**Crystals of space group Cm and their band gaps**

Calculations with SIESTA at the WC level furnish the band gaps of the 9 crystals of space group Cm collected in the following table. The calculations start from structures that had been relaxed with r2SCAN. The mean atomic mass is not a result of the calculations but follows directly from the chemical formula.

| crystal | band gap (eV) | mean atomic mass (u) |
|---|---|---|
| HfSi2SnO8 | 2.9 | 40.1 |
| HfIn4Si2GeO14 | 2.3 | 45.0 |
| Ag4TeSe3S2 | 0.0 | 86.0 |
| Ti2NbWO8 | 0.0 | 41.7 |
| W3Mo2N5 | 0.0 | 81.3 |
| Ge2TeSe | 0.5 | 88.0 |
| HfGa4Si2GeO14 | 2.8 | 36.8 |
| Ge2TeS | 0.3 | 76.2 |
| HfAl4Si2GeO14 | 3.8 | 29.1 |

A steady fall in band gap is seen in the series HfAl4Si2GeO14 3.8 eV, HfGa4Si2GeO14 2.8 eV, HfIn4Si2GeO14 2.3 eV, where only one element changes, moving down its group. In most cases, the crystal with the higher mean atomic mass of a given pair is the one with the smaller band gap. Compare Ge2TeSe with Ti2NbWO8. With 88.0 u against 41.7 u, Ge2TeSe has a higher mean atomic mass, yet its band gap of 0.5 eV is larger than the 0.0 eV of Ti2NbWO8. Averaged over the 4 crystals that contain silicon, the band gap is 2.9 eV, compared with 0.2 eV for the others. Measured band gaps are generally larger than those given by WC.